**Calculated change in volume per atom and distance to the site's neighbours of point defects in crystals that contain zinc**

This table records the change in volume per atom and distance to the site's neighbours calculated for 11 point defects in crystals that contain zinc. SevenNet 0.13.0 was used with SevenNet-0 throughout.

```
crystal      crystal structure                                                               defect  change in volume (%)  mean distance to neighbours (Å)
ZnSiP2                     R3m                                            O-doped, cell of 28 atoms                 −2.86                           2.1385
ZnTe                       R3m                      12.5% Cl, +2% biaxial strain in the (111) plane                 −0.11                           2.9259
ZnSnN2                     R3m                                            C-doped, cell of 28 atoms                  0.51                           2.1273
MgZn5O6                   P31m                                           Cl-doped, cell of 36 atoms                  3.53                           2.4032
Cs2ZnBr4                  Pnma                                           Cl-doped, cell of 28 atoms                 −0.33                           2.2768
ZnS                     P6_3mc                                           Re-doped, cell of 48 atoms                  0.17                           2.3055
ZnSiO3                    C2/m                                           Cl-doped, cell of 30 atoms                  4.20                           2.3452
Zn3Hg2PbSe6                 Cm                                           In-doped, cell of 36 atoms                  0.18                           2.6557
MgZn4CdO6                 P3m1                                                              5.56% N                  0.32                           2.0201
Mg2ZnCdS4                I-42m  Cu-doped, +1.2% biaxial strain in the (001) plane, cell of 32 atoms                 −0.44                           2.3516
MgZn4Te5                   R3m                                           Sb-doped, cell of 30 atoms                  0.21                           2.6263
```

No clear relation between the change in volume per atom and the distance to the site's neighbours was seen in this table. A mean change in volume per atom of 2.68 % was found for the 3 crystals that contain oxygen, compared with −0.33 % for the remaining ones.